Computed band gaps for crystals that contain scandium

The following table gives calculated band gaps for 10 crystals that contain scandium. The calculations used PBEsol and were carried out in VASP 6.6.1. Before these calculations, all structures had been relaxed with PBE. The mean atomic mass is listed for reference only. It is taken from the formula and was not calculated.

```json
[
  {"crystal": "ScAl2N3", "structure": "P-3m1", "mean atomic mass (u)": 23, "band gap (eV)": 2.0},
  {"crystal": "LaScAl2O6", "structure": "P4/mmm", "mean atomic mass (u)": 33, "band gap (eV)": 1.9},
  {"crystal": "Sc3Ga2InN6", "structure": "C2/m", "mean atomic mass (u)": 39, "band gap (eV)": 0.0},
  {"crystal": "LuScAlGaO6", "structure": "R3", "mean atomic mass (u)": 41, "band gap (eV)": 4.2},
  {"crystal": "Y2Sc3In3N8", "structure": "Pmm2", "mean atomic mass (u)": 48, "band gap (eV)": 1.0},
  {"crystal": "ScZr3N", "structure": "Cmcm", "mean atomic mass (u)": 67, "band gap (eV)": 0.0},
  {"crystal": "ScAlSb2", "structure": "R3m", "mean atomic mass (u)": 79, "band gap (eV)": 0.8},
  {"crystal": "ScTaMo4", "structure": "F-43m", "mean atomic mass (u)": 102, "band gap (eV)": 0.0},
  {"crystal": "ScCd3Ag4", "structure": "Im-3m", "mean atomic mass (u)": 102, "band gap (eV)": 0.0},
  {"crystal": "ScSb3Te2Se", "structure": "R3m", "mean atomic mass (u)": 106, "band gap (eV)": 0.0}
]
```

Averaged over the 4 crystals that contain aluminium, the band gap is 2.2 eV, compared with 0.2 eV for the remaining crystals. Sorting by mean atomic mass and by band gap gives broadly opposite orders, since crystals with a higher mean atomic mass tend to have a smaller band gap. A counterexample: ScAlSb2 (mean atomic mass 79 u, band gap 0.8 eV) and Sc3Ga2InN6 (mean atomic mass 39 u, band gap 0.0 eV). The mean atomic mass of ScAlSb2 is higher, yet its band gap is larger.